# Minimum direct gaps of crystals of four elements, as calculated

For 8 crystals of four elements we calculated the minimum direct gaps with AM05 in Quantum ESPRESSO 7.5, and the table collects the results. One thing to keep in mind is that the structures were relaxed with HSE06 before these calculations were done. We didn't compute the mean atomic mass. It is set by the formula of each crystal.

```
crystal             minimum direct gap (eV)  mean atomic mass (u)
AlCdAgTe3 (Cm)                         0.45                 105.0
Au2SiPbS4 (I222)                       1.57                  94.7
SrAu2SiS4 (I222)                       1.96                  79.7
Ba2HfTiO6 (P4/mmm)                     2.02                  59.7
La2ScInO6 (C2/m)                       4.38                  53.4
Sr2HfTiO6 (P4/mmm)                     2.17                  49.8
Ca2HfTiO6 (P4/mmm)                     2.07                  40.3
MgNbVO6 (Cm)                           2.72                  29.3
```

The minimum direct gap is largest for La2ScInO6 (4.38 eV) and smallest for AlCdAgTe3 (0.45 eV). The mean atomic mass and the minimum direct gap mostly pull in opposite directions here. Where the mean atomic mass is higher, the minimum direct gap is usually smaller.

La2ScInO6 and Ca2HfTiO6 go against the trend. La2ScInO6 has the higher mean atomic mass of the two (53.4 u versus 40.3 u), but its minimum direct gap of 4.38 eV is larger than the 2.07 eV we get for Ca2HfTiO6. A quick split helps here: the 5 crystals that contain oxygen come to 2.67 eV in mean minimum direct gap, the others to 1.33 eV.